Calculated values of band gaps are reported here for 10 crystals that contain oxygen. They were obtained with GPAW at the PBE0@PBE level. Prior to these calculations, the geometries were optimised with PBE. We note that the mean atomic mass follows from the composition and was not computed.

| crystal | mean atomic mass (u) | band gap (eV) |
|---|---|---|
| LuTaO4 (P-4m2) | 69.99 | 5.22 |
| Sn2Bi2O7 (Fd-3m) | 69.76 | 4.53 |
| Ba2LaNbO6 (Fm-3m) | 60.25 | 5.58 |
| YTaO4 (P2/c) | 55.64 | 6.65 |
| YTaO4 (P2_1) | 55.64 | 5.76 |
| KNaTa2O6 (P4/mmm) | 52.00 | 4.62 |
| LaLuAl2O6 (Pmma) | 46.38 | 6.76 |
| SrZrO3 (R3m) | 45.37 | 6.03 |
| KNbO3 (Amm2) | 36.00 | 4.71 |
| NaNbO3 (Amm2) | 32.78 | 4.69 |

LaLuAl2O6 shows the largest band gap of all entries, 6.76 eV. At the other end of the range lies Sn2Bi2O7, with 4.53 eV. We find no consistent trend linking the band gap to the mean atomic mass among the entries listed.